## Memo on maximum shift of a host atom, maximum atomic spin moment and maximum gap near the Fermi level of arsenic vacancies

The maximum shift of a host atom, maximum atomic spin moment and maximum gap near the Fermi level of 13 arsenic vacancies are tabulated below. I obtained them from calculations with PBEsol, carried out in VASP 6.6.1.

```
crystal     crystal structure                                                                  defect  max. shift of a host atom (Å)  max. spin moment of an atom (μB)  max. gap near the Fermi level (eV)
Ca2AsCl                  P3m1                                            As vacancy, cell of 35 atoms                          0.156                              0.03                                0.62
AlInAs2                   R3m                    As vacancy (next to 3 Al and 1 In), cell of 27 atoms                          1.080                              0.04                                0.35
Al3GaAs2P2                 Pm                             As vacancy (next to 4 Al), cell of 31 atoms                          0.472                              0.04                                0.39
Al4AsP3                    Cm                                            As vacancy, cell of 31 atoms                          0.449                              0.04                                0.99
Al2AsP                    R3m  As vacancy, +1.2% biaxial strain in the (0001) plane, cell of 27 atoms                          0.335                              0.07                                1.41
K5SnAs3                P2_1/c                              As vacancy (6-fold site), cell of 35 atoms                          0.350                              0.09                                0.29
AlBAs2             I2_12_12_1                              As vacancy (site 3 of 3), cell of 31 atoms                          0.580                              0.14                                0.49
B2SbAs                    R3m                                            As vacancy, cell of 27 atoms                          0.284                              0.15                                0.33
BAsO4                     I-4                                            As vacancy, cell of 29 atoms                          1.051                              0.19                                2.31
B6As                     R-3m                                            As vacancy, cell of 55 atoms                          0.165                              0.21                                0.97
B3SbAs2                  P3m1                              As vacancy (site 1 of 2), cell of 23 atoms                          0.918                              0.30                                0.58
B3SbAsP                  P3m1                                            As vacancy, cell of 23 atoms                          0.903                              0.31                                0.58
Cs2NaAsO4              P2_1/m                                            As vacancy, cell of 31 atoms                          0.835                              1.21                                1.02
```

The As vacancy in BAsO4 has the largest maximum gap near the Fermi level in the table, at 2.31 eV, and the As vacancy in K5SnAs3 the smallest maximum gap near the Fermi level, at 0.29 eV. There is no consistent pattern linking maximum gap near the Fermi level to maximum atomic spin moment among these entries.